For 6 crystals of space group Pnnm that contain carbon, the volumes per atom were calculated with PBE in VASP. The results follow. The column of mean atomic mass derives from composition alone.

| crystal | volume per atom (Å³) | mean atomic mass (u) |
|---|---|---|
| PC2 | 8.10 | 18 |
| Si2C | 11.72 | 23 |
| GaC2 | 11.28 | 31 |
| Ti2C | 13.24 | 36 |
| Ru2C | 11.49 | 71 |
| PtC2 | 10.24 | 73 |

The volume per atom and the mean atomic mass show no evident connection here. At the two ends of the range in volume per atom stand Ti2C, with 13.24 Å³, and PC2, with 8.10 Å³.